Crystals that contain gallium: transverse speed of sound, Poisson's ratio, shear modulus and mean nearest-neighbour distance

Calculations with PET-OMAD-S+D3(BJ) in UPET provide the transverse speed of sound, Poisson's ratio, shear modulus and mean nearest-neighbour distance of 19 crystals that contain gallium, which are given in the table below.

```
crystal            transverse speed of sound (km/s)  Poisson's ratio  shear modulus (GPa)  mean nearest-neighbour distance (Å)
Sc2Al3GaN6 (Cm)                                6.04           0.1939               175.48                                2.039
GaAlN2 (R-3m)                                  5.34           0.2398               169.90                                2.041
Sc2Al3GaN6 (P3m1)                              5.85           0.2113               166.49                                2.075
Sc2AlGaInN5 (Cm)                               4.59           0.2453               125.14                                2.089
Y2Sc4GaInN8 (Pm)                               4.46           0.2518               116.33                                2.231
GaInN2 (R-3m)                                  3.59           0.2784               105.73                                2.173
Y2ScGaN4 (P2/m)                                4.15           0.2577               103.33                                2.234
ScAl4GaN6 (Cm)                                 4.75           0.2995                87.26                                1.898
Al2Ga4PN5 (C2)                                 4.12           0.2830                83.70                                1.958
GaWBiO6 (P312)                                 2.72           0.3100                61.23                                1.977
AlGaPN (P3m1)                                  3.60           0.3104                52.15                                2.043
Ga2AsP (P-4m2)                                 2.84           0.2758                39.76                                2.364
Ga6As5P (P3m1)                                 2.72           0.2694                39.25                                2.399
Ga5SbAs4 (Cm)                                  2.55           0.2667                36.12                                2.443
Ga2SbAs (P-4m2)                                2.45           0.2681                33.96                                2.492
LiGaSeS (P2/c)                                 2.55           0.2857                30.26                                2.479
GaInAs2 (Pmn2_1)                               2.27           0.2993                29.15                                2.468
AlGa2Sb3 (C222_1)                              2.26           0.2848                27.19                                2.618
LiGaSe2 (P-3m1)                                2.14           0.3030                24.78                                2.595
```

Of the crystals listed, AlGa2Sb3 has the largest mean nearest-neighbour distance, 2.618 Å, and ScAl4GaN6 the smallest, 1.898 Å. A tendency can be seen in the table: a higher transverse speed of sound mostly comes with a smaller mean nearest-neighbour distance. An exception is Y2Sc4GaInN8. Its transverse speed of sound of 4.46 km/s exceeds the 2.72 km/s of GaWBiO6, but its mean nearest-neighbour distance, 2.231 Å, is larger than that of GaWBiO6, 1.977 Å.